# Shear modulus, mean nearest-neighbour distance and bulk modulus for a set of crystals of space group P2/m

The table lists the shear modulus, mean nearest-neighbour distance and bulk modulus of 11 crystals of space group P2/m, all calculated with PET-MAD-S 1.6 in UPET. Some of these crystals exist only on paper, and calculations of this kind could not show whether all of them can be made.

| crystal | shear modulus (GPa) | mean nearest-neighbour distance (Å) | bulk modulus (GPa) |
|---|---|---|---|
| TaRe2Mo | 78 | 2.713 | 207.3 |
| KSc2AgTe4 | 13 | 2.990 | 36.4 |
| Y2ScInN4 | 107 | 2.342 | 168.4 |
| CrWMoO9 | 108 | 1.847 | 169.5 |
| TiMo3N4 | 168 | 2.159 | 266.6 |
| Y2ScGaN4 | 97 | 2.264 | 170.9 |
| WMo3N4 | 168 | 2.170 | 306.5 |
| SrLuAl4Ge4 | 37 | 2.622 | 66.5 |
| TaMo3N4 | 164 | 2.188 | 283.2 |
| AlCu2Ag3 | 29 | 2.708 | 103.4 |
| Y2ScAlN4 | 111 | 2.256 | 174.7 |

- The calculated bulk modulus was highest for WMo3N4 (306.5 GPa) and lowest for KSc2AgTe4 (36.4 GPa).
- In most cases, a higher shear modulus went with a higher bulk modulus.
- CrWMoO9 and TaRe2Mo went against this. With a shear modulus of 108 GPa, CrWMoO9 exceeded TaRe2Mo, at 78 GPa, yet the bulk modulus of CrWMoO9 was 169.5 GPa and thus lower than the 207.3 GPa of TaRe2Mo.
- Of the crystals in the table, 5 contain molybdenum. Their bulk modulus averaged 246.6 GPa, whereas the others averaged 120.0 GPa.
- The series Y2ScAlN4 174.7 GPa, Y2ScGaN4 170.9 GPa, Y2ScInN4 168.4 GPa differed in one element only, taken from successive rows of one group. Each step down gave a lower bulk modulus.